For 16 crystals that contain nickel, we calculated degree of spin polarisation near the Fermi level and net spin moment per atom with r2SCAN in VASP. The results are in the table. The mean atomic mass is not a calculated result. It follows from the formula.

```json
[
  {"crystal": "Dy2NiIr (Heusler)", "degree of spin polarisation (%)": 86.54, "net moment per atom (μB)": 2.44, "mean atomic mass (u)": 144.0},
  {"crystal": "NiPt (P4/mmm)", "degree of spin polarisation (%)": 61.23, "net moment per atom (μB)": 0.63, "mean atomic mass (u)": 126.9},
  {"crystal": "NiPt (WC type)", "degree of spin polarisation (%)": 70.64, "net moment per atom (μB)": 0.59, "mean atomic mass (u)": 126.9},
  {"crystal": "FeNiPt2 (P3m1)", "degree of spin polarisation (%)": 59.27, "net moment per atom (μB)": 1.05, "mean atomic mass (u)": 126.2},
  {"crystal": "FeCoNiPt (P4mm)", "degree of spin polarisation (%)": 51.82, "net moment per atom (μB)": 1.56, "mean atomic mass (u)": 92.1},
  {"crystal": "CoNiSn2 (Pmma)", "degree of spin polarisation (%)": 22.74, "net moment per atom (μB)": 0.27, "mean atomic mass (u)": 88.8},
  {"crystal": "NiPd (P4/mmm)", "degree of spin polarisation (%)": 79.29, "net moment per atom (μB)": 0.60, "mean atomic mass (u)": 82.6},
  {"crystal": "Co4NiCu2Pt (P2/m)", "degree of spin polarisation (%)": 67.72, "net moment per atom (μB)": 1.06, "mean atomic mass (u)": 77.1},
  {"crystal": "MnNi2Sb (Heusler)", "degree of spin polarisation (%)": 14.45, "net moment per atom (μB)": 1.07, "mean atomic mass (u)": 73.5},
  {"crystal": "Ni3Pd (Cu3Au type)", "degree of spin polarisation (%)": 77.79, "net moment per atom (μB)": 0.67, "mean atomic mass (u)": 70.6},
  {"crystal": "Ni4Pd (C2/m)", "degree of spin polarisation (%)": 78.78, "net moment per atom (μB)": 0.67, "mean atomic mass (u)": 68.2},
  {"crystal": "FeNi6Pd (P4/mmm)", "degree of spin polarisation (%)": 67.45, "net moment per atom (μB)": 0.95, "mean atomic mass (u)": 64.3},
  {"crystal": "CeAl2Ni (Cmcm)", "degree of spin polarisation (%)": 69.35, "net moment per atom (μB)": 0.20, "mean atomic mass (u)": 63.2},
  {"crystal": "CoNi2Ru3Si3 (I-4m2)", "degree of spin polarisation (%)": 31.39, "net moment per atom (μB)": 0.45, "mean atomic mass (u)": 62.6},
  {"crystal": "FeCo3Ni3 (R3m)", "degree of spin polarisation (%)": 71.52, "net moment per atom (μB)": 1.46, "mean atomic mass (u)": 58.4},
  {"crystal": "NiCu2SnS4 (I-4)", "degree of spin polarisation (%)": 67.84, "net moment per atom (μB)": 0.24, "mean atomic mass (u)": 54.1}
]
```

The net spin moment per atom and the degree of spin polarisation near the Fermi level show no clear relation in this table. Across the table, the degree of spin polarisation near the Fermi level ranges from 14.45 % for MnNi2Sb to 86.54 % for Dy2NiIr.

The 4 crystals that contain palladium have a mean degree of spin polarisation near the Fermi level of 75.83 %. For the others, the mean is 56.21 %. The net spin moment per atom of FeNiPt2 is 1.05 μB, close to the 1.07 μB of MnNi2Sb. Yet the degree of spin polarisation near the Fermi level is 59.27 % for FeNiPt2 and 14.45 % for MnNi2Sb.